Band gaps, calculated with optB88-vdW in VASP 6.6.1, for 12 crystals that contain sulfur. Values are below. Before these runs, all structures were relaxed with PBEsol. Mean atomic mass here is a formula value, not an output of the runs.

| crystal | structure | mean atomic mass (u) | band gap (eV) |
|---|---|---|---|
| Cu3AsS4 | P-43m | 49 | 0.000 |
| WS3 | Imma | 70 | 0.000 |
| Cu3SbS4 | P-43m | 55 | 0.000 |
| Fe2GeS4 | spinel | 45 | 0.000 |
| Cd2Sn2SeS3 | Cm | 80 | 0.196 |
| SrSnS3 | R3m | 61 | 0.356 |
| Cd5TeSe2S2 | I-4m2 | 91 | 0.413 |
| VGaS4 | Cmcm | 41 | 0.414 |
| Cd2SeS | P3m1 | 84 | 0.518 |
| Cd4HgS5 | Imm2 | 81 | 0.647 |
| Cu4SiCS6 | C2 | 41 | 0.744 |
| BaPb3S4O12 | Pm | 54 | 3.861 |

Cu3SbS4 and BaPb3S4O12 barely differ in mean atomic mass (55 u, 54 u). In band gap they are well apart (0.000 eV, 3.861 eV). Sorting by mean atomic mass says little about band gap here. Whether each of these crystals can be made is open. These calculations don't answer it, and some crystals exist only on paper.